Calculated maximum shift of a host atom and density of states near the Fermi level for point defects in crystals that contain vanadium

The table lists the maximum shift of a host atom and density of states near the Fermi level of 13 point defects in crystals that contain vanadium, all calculated with r2SCAN in the unnamed plane-wave code.

```
crystal,crystal structure,defect,max. shift of a host atom (Å),DOS within 0.4 eV of the Fermi level (states/eV per atom)
VWSi2Ge2,Amm2,"V-on-W antisite, cell of 36 atoms",0.04,0.34
NbV3O8,Cmmm,"O vacancy (site 3 of 3), cell of 23 atoms",0.39,0.27
TiVC2,P4/mmm,"Ti vacancy, cell of 31 atoms",0.04,0.36
Ta2VB6,R-3m,"B interstitial, cell of 37 atoms",0.76,0.37
ZrVP,Pnma,"V-on-P antisite, cell of 24 atoms",0.09,0.57
TiV3Al2C2,P3m1,"Al-on-V antisite (site 1 of 3), cell of 32 atoms",0.05,0.47
NbVN2,Pmm2,"N interstitial, cell of 33 atoms",0.63,0.17
Ti2VCN2,P3m1,"Ti vacancy (next to 6 N), cell of 23 atoms",0.16,0.32
TaNb3VN5,P3m1,"N vacancy (site 4 of 5), cell of 39 atoms",0.03,0.19
VIr3,Cu3Au type,"O interstitial, cell of 33 atoms",0.19,0.60
VMoN2,P6_3/mmc,"Mo vacancy, cell of 31 atoms",0.17,0.48
V6WN7,R-3,"N interstitial, cell of 29 atoms",0.59,0.48
VWN2,Imm2,"N vacancy, cell of 31 atoms",0.03,0.41
```

The highest density of states near the Fermi level belongs to the O interstitial in VIr3, at 0.60 states/eV per atom, and the lowest density of states near the Fermi level to the N interstitial in NbVN2, at 0.17 states/eV per atom. Plot density of states near the Fermi level against maximum shift of a host atom for this set and you get a scatter without an obvious trend. For the 3 crystals that contain niobium, the mean density of states near the Fermi level comes to 0.21 states/eV per atom. The others average 0.44 states/eV per atom.